Crystals of space group Pnma that contain platinum: mean nearest-neighbour distance and lattice parameter c

The table below lists 6 crystals of space group Pnma that contain platinum with their mean nearest-neighbour distance and lattice parameter c, all calculated with r2SCAN in the unnamed code.

```json
[
  {"crystal": "TiPtSi", "mean nearest-neighbour distance (Å)": 2.469, "c (Å)": 7.3463},
  {"crystal": "PtGe", "mean nearest-neighbour distance (Å)": 2.484, "c (Å)": 6.1394},
  {"crystal": "PtSi", "mean nearest-neighbour distance (Å)": 2.417, "c (Å)": 5.9575},
  {"crystal": "ZrPtSi", "mean nearest-neighbour distance (Å)": 2.578, "c (Å)": 7.5660},
  {"crystal": "HfPtSi", "mean nearest-neighbour distance (Å)": 2.557, "c (Å)": 7.5253},
  {"crystal": "CaGaPt", "mean nearest-neighbour distance (Å)": 2.722, "c (Å)": 7.5795}
]
```

- Among these crystals, CaGaPt has the largest lattice parameter c, at 7.5795 Å, and PtSi the smallest lattice parameter c, at 5.9575 Å.
- There is a general tendency for the mean nearest-neighbour distance to be larger in crystals whose lattice parameter c is larger.
- Compare TiPtSi with PtGe. Although the lattice parameter c of TiPtSi (7.3463 Å) is larger than that of PtGe (6.1394 Å), the mean nearest-neighbour distance of TiPtSi (2.469 Å) is smaller than that of PtGe (2.484 Å).
- Consider TiPtSi 7.3463 Å, ZrPtSi 7.5660 Å, HfPtSi 7.5253 Å. A single element is replaced by the one below it in the same group, yet the lattice parameter c does not change in one direction throughout.